The table below lists the lattice parameter c and minimum direct gap of 6 crystals of space group P2_1 that contain oxygen, as they were calculated with PBEsol in the unnamed plane-wave code.

```
crystal,c (Å),minimum direct gap (eV)
SiCO4,6.199,6.3
CsPH2O4,7.847,5.4
LaNbO4,5.518,3.5
LuTaO4,5.308,3.3
YNbO4,5.336,2.9
ScNbO4,5.194,2.7
```

- Crystals with a larger minimum direct gap tended to have a larger lattice parameter c as well.
- This did not hold for SiCO4 and CsPH2O4. The minimum direct gap of SiCO4 was larger (6.3 eV against 5.4 eV), while its lattice parameter c was smaller (6.199 Å against 7.847 Å).
- The lattice parameter c ranged from 5.194 Å for ScNbO4 to 7.847 Å for CsPH2O4.